The table lists the maximum zone-centre phonon frequency without LO shift, shear modulus and Poisson's ratio of 19 crystals that contain hafnium, all calculated with PET-MAD-S 1.6 in UPET.

```
crystal,"max. phonon at Γ, no LO shift (cm⁻¹)",shear modulus (GPa),Poisson's ratio
Hf3Ti2NbC6 (C2/m),702,178.7,0.20
Hf4TiC2N3 (R3m),661,159.2,0.21
HfTi2CN2 (Immm),679,164.4,0.23
Hf2Ta3C5 (C2/m),613,148.9,0.24
Zr2Hf3N5 (C2/m),507,132.7,0.25
ZrHfTi2N4 (I-4m2),546,140.8,0.25
HfMo2N3 (P-6m2),552,167.4,0.26
HfN (rock salt),493,130.4,0.26
HfNbN2 (Cm),558,128.8,0.27
HfTiPt2S8 (C2/m),343,23.3,0.27
HfP2S6 (Fdd2),594,6.4,0.28
HfTiNb2N4 (P2/m),579,117.2,0.29
Hf2SnN4 (Imma),822,92.3,0.30
Hf4NbN5 (I4/mmm),572,105.5,0.30
Hf3MoN4 (Cmmm),551,101.3,0.32
Hf6Ta (I4/mmm),153,34.1,0.32
Hf4PdPt3Ge4 (P-43m),211,55.7,0.34
HfVRe (Imma),299,61.2,0.35
HfWO4 (P2_1/c),704,82.6,0.35
```

The highest shear modulus belongs to Hf3Ti2NbC6 (178.7 GPa) and the lowest to HfP2S6 (6.4 GPa). On the whole, the shear modulus is lower where the Poisson's ratio is higher, although the rule is not strict. Hf3MoN4 and HfTiPt2S8 provide a counterexample. The Poisson's ratio of Hf3MoN4 is higher (0.32 against 0.27), but the shear modulus of Hf3MoN4 is higher (101.3 GPa against 23.3 GPa).